Computed band gap, density and mean nearest-neighbour distance of crystals that contain yttrium

I calculated band gap, density and mean nearest-neighbour distance for 16 crystals that contain yttrium with LDA, using GPAW. The results are collected in the table below.

| crystal | band gap (eV) | density (g/cm³) | mean nearest-neighbour distance (Å) |
|---|---|---|---|
| YVO4 (I4_1/amd) | 2.959 | 4.467 | 1.78 |
| LaYNb2O8 (C2) | 3.676 | 6.058 | 1.94 |
| YScAl2O6 (P4/mmm) | 1.806 | 4.982 | 1.95 |
| YTaO4 (P2/c) | 4.008 | 7.929 | 1.96 |
| La3Y3Nb2O14 (C2) | 2.906 | 6.228 | 2.08 |
| YScAlN3 (P3m1) | 0.178 | 5.138 | 2.19 |
| YScInN3 (Imm2) | 1.099 | 6.533 | 2.26 |
| RbYO2 (R-3m) | 3.514 | 5.323 | 2.42 |
| Na3Lu2YS6 (C2/m) | 1.937 | 4.705 | 2.69 |
| YNiBi (half-Heusler) | 0.212 | 9.403 | 2.73 |
| YTiGe (P4/nmm) | 0.000 | 5.879 | 2.77 |
| YZnPb (half-Heusler) | 0.000 | 8.555 | 2.84 |
| YInAgAu3 (R3m) | 0.000 | 13.032 | 2.86 |
| YRh (CsCl type) | 0.000 | 8.439 | 2.90 |
| YZn (R-3m) | 0.000 | 5.546 | 2.94 |
| YAu2Sn (Heusler) | 0.000 | 12.349 | 2.97 |

Crystals with a larger band gap mostly have a smaller mean nearest-neighbour distance. An exception is RbYO2: its band gap (3.514 eV) is larger than that of YScAl2O6 (1.806 eV), yet its mean nearest-neighbour distance (2.42 Å) is larger than that of YScAl2O6 (1.95 Å). I separated the 6 crystals that contain oxygen from the rest. Their mean band gap is 3.145 eV, that of the rest 0.343 eV.